Mean nearest-neighbour distance and density of crystals of space group R-3m

The table lists mean nearest-neighbour distance and density for 10 crystals of space group R-3m, calculated with PBE in CP2K. The mean atomic mass column comes from the formula, not from the calculations.

| crystal | mean nearest-neighbour distance (Å) | density (g/cm³) | mean atomic mass (u) |
|---|---|---|---|
| HfSn3S8 | 2.59 | 4.487 | 66 |
| ZrHfC2 | 2.33 | 9.507 | 73 |
| CdHg | 3.07 | 10.263 | 156 |
| CoCuSi4 | 2.33 | 4.692 | 39 |
| ScCuF4 | 2.15 | 4.136 | 31 |
| Al2Cu3Pt3 | 2.57 | 12.347 | 104 |
| YSc | 3.41 | 3.903 | 67 |
| Ca4Cu2PbBi | 3.17 | 5.448 | 88 |
| TiIrSi4 | 2.49 | 6.143 | 59 |
| LaTaP2Cl2 | 2.61 | 5.340 | 75 |

Density spans from 3.903 g/cm³ for YSc to 12.347 g/cm³ for Al2Cu3Pt3. Crystals with a higher density mostly have a higher mean atomic mass, with some exceptions. Compare CoCuSi4 and YSc. CoCuSi4 has a higher density (4.692 g/cm³ vs 3.903 g/cm³), but its mean atomic mass is lower: 39 u vs 67 u. The volume per atom is 28.479 Å³ for YSc and 13.850 Å³ for CoCuSi4. This outweighs the heavier atoms of YSc, so YSc is the less dense of the two.